The following table gives substitution energy and density of states near the Fermi level for 9 point defects in crystals that contain germanium. Each value is a calculated one. The method is rev-vdW-DF2, and the program is CP2K.

| crystal | crystal structure | defect | substitution energy (eV) | DOS within 0.4 eV of the Fermi level (states/eV per atom) |
|---|---|---|---|---|
| Ge2Sb2Te5 | P-3m1 | Y-doped, cell of 36 atoms | -3.15 | 0.22 |
| Ge5Sn3 | R3 | Si-doped, cell of 32 atoms | 0.27 | 0.39 |
| CdSiGe2Te5 | P3m1 | Li-doped, cell of 36 atoms | -0.59 | 0.53 |
| LaAl2Ge2 | P-3m1 | Lu-doped, cell of 30 atoms | 0.87 | 0.33 |
| AuGe2SbTe5 | P3m1 | Pb-doped, cell of 36 atoms | -0.65 | 0.49 |
| SiGe2Sn | R3m | In-doped, cell of 28 atoms | 0.31 | 0.14 |
| LaPd2Ge2 | I4/mmm | Zr-doped, cell of 25 atoms | 1.77 | 0.53 |
| GePb | zinc blende | As-doped, cell of 32 atoms | -0.18 | 0.20 |
| GaGe2SbTe5 | P3m1 | Zn-doped, cell of 36 atoms | -0.07 | 0.34 |

We find no clear link between the density of states near the Fermi level and the substitution energy here.

The defects are neutral. Their energies are for atoms exchanged with the pure elements.